Calculated distance to the site's neighbours and change in volume per atom of point defects in crystals that contain chromium

For 10 point defects in crystals that contain chromium, the table gives the distance to the site's neighbours and change in volume per atom as we calculate them with r2SCAN+rVV10, using the unnamed plane-wave code.

| crystal | crystal structure | defect | mean distance to neighbours (Å) | change in volume (%) |
|---|---|---|---|---|
| ThCr2B6 | Immm | 16.7% F | 2.173 | 10.59 |
| CrO3 | Ama2 | Cl-doped, cell of 32 atoms | 2.230 | 4.00 |
| CrCuS2 | R3m | Sn-doped, cell of 28 atoms | 2.666 | 3.11 |
| NaCrSe2 | R-3m | 25% Mg | 2.662 | 1.73 |
| Cr23C6 | Fm-3m | W-doped, cell of 29 atoms | 2.578 | 1.53 |
| Cr3Ge | Pm-3n | 8.33% V | 2.648 | 0.88 |
| CrIr3 | Cu3Au type | Mo-doped, cell of 32 atoms | 2.698 | 0.69 |
| Rb3Cr2Cl9 | P6_3/mmc | W-doped, cell of 28 atoms | 2.428 | 0.60 |
| CrCl3 | R-3 | Mn-doped, cell of 32 atoms | 2.379 | 0.43 |
| CrF2 | P2_1/c | Mn-doped, −1.2% biaxial strain in the (100) plane, cell of 36 atoms | 2.049 | −0.56 |

The distance to the site's neighbours does not follow the change in volume per atom in any clear way in this set. The distance to the site's neighbours ranges from 2.049 Å for Mn-doped CrF2 to 2.698 Å for Mo-doped CrIr3.